For 9 crystals of space group C2/m, mean nearest-neighbour distance and shear modulus were calculated with PET-MAD-S 1.6+D3(BJ) using UPET 0.3.1. The results are listed below.

<table>
<tr><th>crystal</th><th>mean nearest-neighbour distance (Å)</th><th>shear modulus (GPa)</th></tr>
<tr><td>YSc2Al2N5</td><td>2.12</td><td>140</td></tr>
<tr><td>ScInN2</td><td>2.24</td><td>125</td></tr>
<tr><td>Li4AgF5</td><td>1.99</td><td>30</td></tr>
<tr><td>Zn2Cd2SiGeS8</td><td>2.37</td><td>27</td></tr>
<tr><td>Hf3TiSe8</td><td>2.61</td><td>24</td></tr>
<tr><td>Bi2Sb2Se5S</td><td>2.82</td><td>21</td></tr>
<tr><td>RbK5F6</td><td>2.63</td><td>20</td></tr>
<tr><td>Sn3Se2S4</td><td>2.59</td><td>20</td></tr>
<tr><td>K4AgAuP2</td><td>2.85</td><td>13</td></tr>
</table>

Crystals with a larger mean nearest-neighbour distance mostly have a lower shear modulus. The tendency does not hold for Bi2Sb2Se5S and Sn3Se2S4. With mean nearest-neighbour distance values of 2.82 Å and 2.59 Å, the shear modulus of Bi2Sb2Se5S is higher: 21 GPa against 20 GPa.